## Table of lattice parameter a and linear thermal expansion coefficient at 300 K for crystals of space group Pm-3m that contain selenium

Each row is one of 10 crystals of space group Pm-3m that contain selenium. The columns hold the lattice parameter a and linear thermal expansion coefficient at 300 K. We calculated them in VASP 6.6.1 with PBEsol.

| crystal | a (Å) | linear thermal expansion at 300 K (×10⁻⁶/K) |
|---|---|---|
| Ba4TeSe3 | 6.66 | 15 |
| Ca4TeSe3 | 6.00 | 16 |
| LaY3Se4 | 5.79 | 13 |
| K8Se3S | 7.55 | 27 |
| Ca4SeS3 | 5.70 | 14 |
| Pb4SeS3 | 5.96 | 23 |
| K8TeSe3 | 7.74 | 28 |
| Sr4TeSe3 | 6.32 | 15 |
| Na8Se3S | 6.69 | 25 |
| La4PSe3 | 6.00 | 10 |

Of all crystals here, K8TeSe3 has the largest linear thermal expansion coefficient at 300 K: 28 ×10⁻⁶/K. La4PSe3 has the smallest linear thermal expansion coefficient at 300 K: 10 ×10⁻⁶/K. In most cases a larger linear thermal expansion coefficient at 300 K goes with a larger lattice parameter a. Pb4SeS3 and Ba4TeSe3 break the pattern. Pb4SeS3 has the larger linear thermal expansion coefficient at 300 K, at 23 ×10⁻⁶/K against 15 ×10⁻⁶/K. Its lattice parameter a, 5.96 Å, is smaller than the 6.66 Å of Ba4TeSe3. Among the crystals that contain sulfur, 4 in all, the mean linear thermal expansion coefficient at 300 K is 22 ×10⁻⁶/K. Among the others it is 16 ×10⁻⁶/K.